## Calculated minimum direct gaps of crystals that contain molybdenum

The table lists the calculated minimum direct gaps of 12 crystals that contain molybdenum, obtained at the HSE06 level with VASP. The structures used here had first been relaxed with PBE+D3(BJ). The mean atomic mass in the table was not a result of the calculations. It followed directly from the chemical formula.

```
crystal     structure  mean atomic mass (u)  minimum direct gap (eV)
WMoTe2S2         P3m1                   100                    1.819
MoTeS           P-3m1                    85                    1.874
Mo2TeSe3       Pmn2_1                    93                    1.268
TaMo2SbO11        R3m                    45                    4.460
W3MoTe2Se6       P3m1                   115                    1.544
WMoS4           P-3m1                    68                    2.057
Mo4Te2Se5S         Pm                    89                    1.456
Mo4TeSeS6        P3m1                    65                    1.342
Mo2Te2SeS        P3m1                    93                    1.534
W3MoTe8          Pmm2                   139                    1.195
Mo2SeS3          P2/m                    61                    1.894
Mo2SeS3        P2_1/m                    61                    1.887
```

Crystals with a higher mean atomic mass mostly had a smaller minimum direct gap. Not every pair followed this tendency. WMoTe2S2 had the higher mean atomic mass (100 u against 65 u for Mo4TeSeS6), yet its minimum direct gap was larger: 1.819 eV against 1.342 eV.